Each row is one of 6 crystals of space group Cm. The columns hold the density, band gap and volume per atom. We calculated them in VASP 6.6.1 with optB86b-vdW.

```
crystal   density (g/cm³)  band gap (eV)  volume per atom (Å³)
B4AsP3               3.58          1.067                  12.2
B2AsP                4.15          1.056                  12.8
Si6GeSn              3.36          0.399                  22.3
AlIn3As4             5.08          0.000                  27.4
Ge7Sn3C2             5.58          0.000                  22.0
Si3Ge7C2             4.58          0.000                  18.6
```

Crystals with a larger volume per atom tend to have a smaller band gap. Take Si6GeSn and Si3Ge7C2. The volume per atom of Si6GeSn is larger, 22.3 Å³ against 18.6 Å³. But its band gap is larger, 0.399 eV against 0.000 eV. The volume per atom spans a range from 12.2 Å³ for B4AsP3 to 27.4 Å³ for AlIn3As4.